## Table of elastic constant C12, longitudinal speed of sound and Young's modulus: crystals of space group P4/mmm

The table below lists the elastic constant C12, longitudinal speed of sound and Young's modulus of 6 crystals of space group P4/mmm, all calculated with MACE-MPA-0 in MACE 0.3.16.

| crystal | C12 (GPa) | longitudinal speed of sound (km/s) | Young's modulus (GPa) |
|---|---|---|---|
| CoRuMo2 | 148 | 6.057 | 259.56 |
| V2MnFe | 139 | 6.713 | 248.28 |
| FeGe2 | 93 | 5.385 | 165.54 |
| La2PN | 68 | 5.183 | 130.03 |
| CoNiSn4 | 73 | 3.919 | 88.16 |
| Ca2SnPBr3 | 14 | 3.799 | 40.24 |

Of all entries, Ca2SnPBr3 has the lowest Young's modulus and CoRuMo2 the highest, at 40.24 GPa and 259.56 GPa respectively. On the whole, Young's modulus and longitudinal speed of sound rise together here: a higher Young's modulus usually comes with a higher longitudinal speed of sound. The trend does not hold for CoRuMo2 and V2MnFe. CoRuMo2 has a higher Young's modulus than V2MnFe (259.56 GPa and 248.28 GPa). Its longitudinal speed of sound of 6.057 km/s is still lower than the 6.713 km/s of V2MnFe.